# Calculated density, formation energy and mean nearest-neighbour distance of crystals of space group C2

The values below are calculated with PBE in CP2K and cover the density, formation energy and mean nearest-neighbour distance of 8 crystals of space group C2. The calculations do not produce the mean atomic mass, which follows from the chemical formula.

```
crystal	density (g/cm³)	mean atomic mass (u)	formation energy (eV/atom)	mean nearest-neighbour distance (Å)
SiO2	1.93	20.0	-2.8068	1.6297
WSi3O8	3.30	33.0	-2.3864	1.6484
Mg2WMoO8	4.83	38.0	-2.3217	1.8587
HfW2O6	8.40	71.4	-2.1615	1.9137
SiSn2PbO8	5.71	50.1	-1.4178	1.9154
LaLuTa2O8	8.51	67.0	-3.2524	1.9694
LaYTa2O8	7.50	59.8	-3.2796	1.9721
YScN2	5.08	40.5	-1.8304	2.2964
```

LaLuTa2O8 has the highest density in the table (8.51 g/cm³), and SiO2 has the lowest density (1.93 g/cm³). Crystals with a higher mean atomic mass tend to have a higher density as well, although the trend is not strict.

The tendency does not hold for HfW2O6 and LaLuTa2O8. With a mean atomic mass of 71.4 u, HfW2O6 exceeds LaLuTa2O8 (67.0 u) in this respect, but its density of 8.40 g/cm³ is lower than that of LaLuTa2O8, which is 8.51 g/cm³. Crystals that contain silicon, 3 in number, reach a mean density of 3.65 g/cm³, while the others reach 6.86 g/cm³.